Films that contain oxygen compared by electron affinity, minimum direct gap and ionisation energy

Here we compare 15 films that contain oxygen. We calculate their electron affinity, minimum direct gap and ionisation energy with HSE06, using VASP. Before these calculations, we relax the crystal structures with r2SCAN.

| crystal | crystal structure | film | electron affinity (eV) | minimum direct gap (eV) | ionisation energy (eV) |
|---|---|---|---|---|---|
| SnO2(0001) | P3_221 | 8.3 Å | 5.1 | 3.471 | 8.559 |
| Ag2O3(110) | Fdd2 | 12.1 Å | 6.1 | 0.952 | 7.037 |
| CdO(001) | rock salt | 11.8 Å | 4.7 | 2.339 | 5.692 |
| LiTaO2(11-20) | P6_3/mmc | 4.3 Å | 2.9 | 0.342 | 3.232 |
| LaVO4(110) | I4_1/amd | 5.3 Å | 3.3 | 4.885 | 8.154 |
| MgCd3O4(010) | Amm2 | 8.6 Å | 4.2 | 1.935 | 6.146 |
| ScTaO4(100) | I-4m2 | 5.9 Å | 3.7 | 3.738 | 7.250 |
| ScOF(010) | P2_1/c | 5.1 Å | 1.2 | 3.529 | 4.707 |
| V2Zn2O7(110) | C2/m | 5.0 Å | 4.8 | 4.014 | 8.797 |
| LaCuSeO(100) | P4/nmm | 4.0 Å | 2.5 | 2.082 | 4.557 |
| NbAlO4(010) | Pbcn | 5.6 Å | 3.1 | 5.574 | 8.556 |
| ScAl2GaO6(10-10) | P-3m1 | 8.2 Å | 3.2 | 4.078 | 7.218 |
| Ag2PdO2(010) | Immm | 4.5 Å | 5.1 | 0.434 | 5.555 |
| BaSrO2(11-20) | P-6m2 | 9.1 Å | 1.2 | 1.750 | 2.910 |
| ZrO2(100) | P4_2/mnm | 9.7 Å | 3.0 | 5.593 | 8.581 |

The ionisation energy and the minimum direct gap mostly go up together in this table. The tendency fails for SnO2(0001) against ScAl2GaO6(10-10): the ionisation energy of SnO2(0001) is higher (8.559 eV versus 7.218 eV), and still its minimum direct gap is smaller (3.471 eV versus 4.078 eV). We find a further counterexample in Ag2O3(110) and ScOF(010). The ionisation energy of Ag2O3(110) is higher (7.037 eV compared with 4.707 eV), but the minimum direct gap of Ag2O3(110) is smaller than that of ScOF(010), at 0.952 eV against 3.529 eV. The minimum direct gap is largest for ZrO2(100) and smallest for LiTaO2(11-20): 5.593 eV against 0.342 eV.